## Computed formation energy, density and volume per atom in crystals of space group P4/nmm that contain oxygen

This table holds the formation energy, density and volume per atom of 9 crystals of space group P4/nmm that contain oxygen. All values were computed in MACE at the MACE-MPA-0 level.

```
crystal,formation energy (eV/atom),density (g/cm³),volume per atom (Å³)
KLaHfO4,-3.2564,6.17,16.2
YClO,-3.2044,4.60,16.9
LiLaSO,-2.5518,4.57,17.6
LaCuSO,-2.1313,6.09,17.1
LaCuSeO,-2.0989,6.71,18.4
LaCuTeO,-1.9695,7.02,20.5
NdAuSO,-1.8778,9.16,17.7
NaLiO,-1.5991,2.43,10.5
CuBiTeO,-0.6482,8.62,20.0
```

The density is highest for NdAuSO (9.16 g/cm³) and lowest for NaLiO (2.43 g/cm³). Crystals with a larger volume per atom mostly have a higher density as well, though not in every case.

One case against the tendency: LiLaSO has a volume per atom of 17.6 Å³ and KLaHfO4 one of 16.2 Å³, but the density of LiLaSO (4.57 g/cm³) is lower than that of KLaHfO4 (6.17 g/cm³). The tendency also breaks for LaCuTeO and NdAuSO. The volume per atom is larger for LaCuTeO (20.5 Å³) than for NdAuSO (17.7 Å³), yet the density is lower for LaCuTeO (7.02 g/cm³) than for NdAuSO (9.16 g/cm³). Mean atomic mass (u) divided by volume per atom (Å³), then multiplied by 1.6605, gives the density in g/cm³. For LaCuSO 6.09 g/cm³, LaCuSeO 6.71 g/cm³, LaCuTeO 7.02 g/cm³, where one element moves down its group, the density goes up at each step.